Table of work function and net spin moment per atom for films with (10-10) faces

For 6 films with (10-10) faces, work function and net spin moment per atom were calculated with HSE06 in the unnamed plane-wave code and are tabulated below. The geometries come from an earlier PBEsol relaxation.

| crystal | crystal structure | film | work function (eV) | net moment per atom (μB) |
|---|---|---|---|---|
| Ba2TiMnSe6(10-10) | P-3m1 | 6.0 Å | 4.120 | 0.3 |
| Mn2ZnO6(10-10) | P-31m | 12.4 Å | 8.069 | 0.4 |
| CrAg2O2(10-10) | – | 10 Å, Ag at the surface | 4.594 | 0.6 |
| Cr2CuAg3O4(10-10) | – | 10 Å, Cu at the surface | 4.918 | 0.6 |
| NaCr2Ag3O4(10-10) | – | 10 Å, Na at the surface | 3.212 | 0.6 |
| MnInCu4(10-10) | P6_3mc | 8.4 Å | 4.324 | 0.7 |

No clear link between the net spin moment per atom and the work function appears here. MnInCu4(10-10) shows the largest net spin moment per atom here (0.7 μB), while Ba2TiMnSe6(10-10) shows the smallest (0.3 μB).